Calculated electron affinity and band gap of films with (010) faces

The following table covers 8 films with (010) faces. Their electron affinity and band gap are not measured values but results of r2SCAN calculations that I carried out with VASP 6.6.1.

```json
[
  {"crystal": "Al3AsPN(010)", "crystal structure": "Imm2", "film": "5.5 Å", "electron affinity (eV)": 4.57, "band gap (eV)": 0.243},
  {"crystal": "Ga3In3Sb2As4(010)", "crystal structure": "Cm", "film": "6.4 Å", "electron affinity (eV)": 4.48, "band gap (eV)": 0.282},
  {"crystal": "GaIn2SbAs2(010)", "crystal structure": "Imm2", "film": "19.3 Å", "electron affinity (eV)": 4.10, "band gap (eV)": 0.641},
  {"crystal": "Cd3Te2Se(010)", "crystal structure": "Imm2", "film": "6.7 Å", "electron affinity (eV)": 3.79, "band gap (eV)": 1.879},
  {"crystal": "Nb2O5(010)", "crystal structure": "Pmmn", "film": "6.4 Å", "electron affinity (eV)": 3.75, "band gap (eV)": 2.338},
  {"crystal": "Si2Ge(010)", "crystal structure": "Imm2", "film": "11.7 Å, H-capped", "electron affinity (eV)": 3.50, "band gap (eV)": 1.183},
  {"crystal": "Si5Sn(010)", "crystal structure": "Imm2", "film": "5.9 Å, H-capped", "electron affinity (eV)": 3.12, "band gap (eV)": 1.341},
  {"crystal": "MgCd2C3N6(010)", "crystal structure": "C2/m", "film": "15.5 Å", "electron affinity (eV)": 2.43, "band gap (eV)": 2.621}
]
```

Among these crystals, the electron affinity reaches its maximum of 4.57 eV for Al3AsPN(010) and its minimum of 2.43 eV for MgCd2C3N6(010). As a tendency, the electron affinity and the band gap run in opposite directions: the crystals whose electron affinity is larger mostly have a band gap that is smaller. The tendency does not hold for Cd3Te2Se(010) and Si2Ge(010). The electron affinity is 3.79 eV for Cd3Te2Se(010) and 3.50 eV for Si2Ge(010), so it is larger for Cd3Te2Se(010), whereas the band gap of Cd3Te2Se(010) (1.879 eV) is larger than that of Si2Ge(010) (1.183 eV). Taking the 3 crystals that contain arsenic as a group, I obtain a mean electron affinity of 4.38 eV, against 3.32 eV for all other entries.